**Values of work function, density of states near the Fermi level, surface energy and mean nearest-neighbour distance in films that contain silver**

The following table gives calculated work function, density of states near the Fermi level, surface energy and mean nearest-neighbour distance for 6 films that contain silver. The calculations used LDA as implemented in Quantum ESPRESSO 7.5.

| crystal | crystal structure | film | work function (eV) | DOS within 0.2 eV of the Fermi level (states/eV per atom) | surface energy (J/m²) | mean nearest-neighbour distance (Å) |
|---|---|---|---|---|---|---|
| YAg2(100) | I4/mmm | 5.4 Å | 3.86 | 0.8 | 1.61 | 2.907 |
| Ag3Hg(111) | Cu3Au type | 4.7 Å | 4.87 | 0.4 | 0.94 | 2.844 |
| Ag2PdSn(100) | Pmmn | 9.3 Å | 4.95 | 0.4 | 1.06 | 2.736 |
| AgAu2Sn(11-20) | P-6m2 | 8.3 Å | 4.63 | 0.3 | 0.69 | 2.707 |
| ZnAg3(010) | C2/m | 4.3 Å | 4.31 | 0.3 | 1.35 | 2.644 |
| Ag3Au(001) | C2/m | 14.7 Å | 5.05 | 0.3 | 1.33 | 2.789 |

Where the density of states near the Fermi level is higher, the mean nearest-neighbour distance is usually larger too. One departure from the trend concerns Ag2PdSn(100) and Ag3Au(001). The density of states near the Fermi level is 0.4 states/eV per atom for Ag2PdSn(100) and 0.3 states/eV per atom for Ag3Au(001), while the mean nearest-neighbour distance is 2.736 Å and 2.789 Å respectively, so the mean nearest-neighbour distance of Ag2PdSn(100) is smaller.